Here, 6 crystals of three elements are listed with their effective electron mass, effective hole mass and minimum direct gap. Each value was computed with PBE in ABINIT 10.8.3. The crystal structures had been relaxed with PBE+D3(BJ) before these calculations.

| crystal | structure | electron mass (mₑ) | hole mass (mₑ) | minimum direct gap (eV) |
|---|---|---|---|---|
| Ga4TeSe3 | P3m1 | 0.1 | 0.1 | 0.4 |
| GaInS2 | R3m | 0.2 | 0.3 | 0.9 |
| WMoS4 | P-6m2 | 0.6 | 0.7 | 1.5 |
| HfSnS4 | P3m1 | 0.5 | 0.8 | 1.7 |
| Ga2SeS | R3m | 0.2 | 0.3 | 1.1 |
| Al2PN | P-6m2 | 0.1 | 1.2 | 0.6 |

- The largest minimum direct gap in the table belongs to HfSnS4 (1.7 eV). The smallest minimum direct gap belongs to Ga4TeSe3 (0.4 eV).
- In most cases, a larger minimum direct gap goes with a larger effective electron mass.
- One exception can be seen when HfSnS4 is compared with WMoS4. HfSnS4 has the larger minimum direct gap, 1.7 eV against 1.5 eV. But its effective electron mass is smaller, 0.5 mₑ against 0.6 mₑ.
- The 3 crystals that contain gallium have a mean minimum direct gap of 0.8 eV. The other crystals have a mean minimum direct gap of 1.3 eV.